The band gap and effective electron mass of 15 crystals that contain lead are collected here. Each value is the result of a calculation with r2SCAN+rVV10 in VASP 6.6.1. Before these calculations, the structures had been relaxed with r2SCAN. These results say nothing about whether each crystal can actually be made. Some are known only from calculations.

```
crystal            structure  band gap (eV)  electron mass (mₑ)
Ca2SnPbO6              Fm-3m            0.8               0.162
SnPbO3      cubic perovskite            2.1               0.263
HfPbO3      cubic perovskite            2.9               0.282
PbZrO3      cubic perovskite            2.8               0.285
ZrSnPb2O6             P4/mmm            2.8               0.294
Ba2ZrPbO6             P4/mmm            1.8               0.302
ZrSiPb2O6               Amm2            2.7               0.315
ZrSn2Pb3O9              Cmmm            3.1               0.324
Ba2ZrPbO6              Fm-3m            2.7               0.373
Sr2HfPbO6               I4/m            2.9               0.406
Ba3Ti2PbO9              Cmmm            1.7               0.471
Pb4TeSO10                 Cm            2.1               0.554
Pb2SO5                  C2/m            3.5               0.587
Si2GePbO8               P3m1            1.3               0.619
CsPbBr3                 Pnma            3.2               0.701
```

Knowing the band gap of a crystal here says little about its effective electron mass. Of the crystals listed, 4 contain tin. Their mean effective electron mass is 0.261 mₑ, while the remaining crystals average 0.445 mₑ.